Calculated densities across crystals of space group I4/mmm that contain ruthenium

The table lists the densities of 16 crystals of space group I4/mmm that contain ruthenium, which we calculate with r2SCAN in VASP. The formula alone fixes the mean atomic mass, so the calculations do not affect it.

| crystal | density (g/cm³) | mean atomic mass (u) |
|---|---|---|
| Al4Co2RhRu | 7.3 | 53.72 |
| Ti2RuMo2 | 8.5 | 77.74 |
| Ca3Ru2O7 | 4.9 | 36.20 |
| V7Ru | 7.2 | 57.21 |
| SrRu2As2 | 7.3 | 87.92 |
| Ru2MoSi6 | 6.6 | 51.84 |
| LuRu2Si2 | 8.9 | 86.66 |
| YRu2Ge2 | 8.2 | 87.26 |
| Al6Cu2Ru | 4.5 | 43.34 |
| Ba3Ru2O7 | 7.0 | 60.51 |
| Co3Ru2Si10 | 5.5 | 43.99 |
| LaRu2As2 | 8.5 | 98.18 |
| TiRu2CN2 | 8.1 | 48.34 |
| BaRu2As2 | 7.5 | 97.86 |
| Al7CuRu8 | 8.3 | 66.31 |
| Al3Ru2 | 6.9 | 56.62 |

At 8.9 g/cm³, the density of LuRu2Si2 exceeds that of every other crystal here, and at 4.5 g/cm³, the density of Al6Cu2Ru falls below all the rest. Crystals with a higher mean atomic mass mostly have a higher density as well.

An exception is Ba3Ru2O7, whose mean atomic mass of 60.51 u is higher than that of TiRu2CN2 (48.34 u), while its density, 7.0 g/cm³, is lower than that of TiRu2CN2, 8.1 g/cm³. Although the atoms of Ba3Ru2O7 are heavier than those of TiRu2CN2, Ba3Ru2O7 has the lower density. Density is mean atomic mass over volume per atom, and the volume per atom of Ba3Ru2O7 (14.4 Å³) exceeds that of TiRu2CN2 (9.9 Å³). The tendency also fails for SrRu2As2 and Al7CuRu8. Here SrRu2As2 reaches 87.92 u in mean atomic mass against 66.31 u for Al7CuRu8, so its mean atomic mass is higher, yet its density is lower, with 7.3 g/cm³ against 8.3 g/cm³. SrRu2As2 has heavier atoms than Al7CuRu8, yet it is less dense. Each atom occupies 19.9 Å³ on average, compared with 13.2 Å³ in Al7CuRu8, and this accounts for the difference.